The following table collects the calculated volume per atom and density of 19 crystals of space group Cmce. The calculations were carried out in MACE at the MACE-MPA-0 level. The column of mean atomic masses does not derive from the calculations. It follows from the composition given by the formula.

```
crystal,volume per atom (Å³),density (g/cm³),mean atomic mass (u)
SiO2,17.7,1.88,20.03
GeO,15.7,4.70,44.31
Ca2IrO4,12.9,6.18,48.05
MgHfO3,12.4,6.70,50.16
Ba4Ti3O10,14.3,5.81,50.17
Sr2SnO4,15.3,5.54,51.14
LaSO,19.6,5.27,62.32
Sr2Tl2CuO6,15.1,7.43,67.59
NiGe2,15.4,7.33,67.98
Ga,20.2,5.72,69.72
Hf2Ni3Si4,13.5,8.81,71.71
WBi2O6,14.2,9.05,77.53
LaSeO,21.0,6.18,77.96
Ba3AlAs3,33.1,4.76,94.82
LaAs2,25.2,6.35,96.25
Ag2Te,24.6,7.72,114.45
Sn,27.7,7.11,118.71
YBi2,30.7,9.14,168.96
LaBi2,33.6,9.17,185.62
```

The volume per atom and the mean atomic mass tend to rise together across the table. The tendency does not hold for SiO2 and Hf2Ni3Si4. With a volume per atom of 17.7 Å³, SiO2 exceeds Hf2Ni3Si4 (13.5 Å³), but the mean atomic mass of SiO2, 20.03 u, is lower than that of Hf2Ni3Si4, 71.71 u. A similar volume per atom does not imply a similar mean atomic mass. For Ba3AlAs3 and LaBi2 the volume per atom is 33.1 Å³ and 33.6 Å³, while the mean atomic mass is 94.82 u and 185.62 u.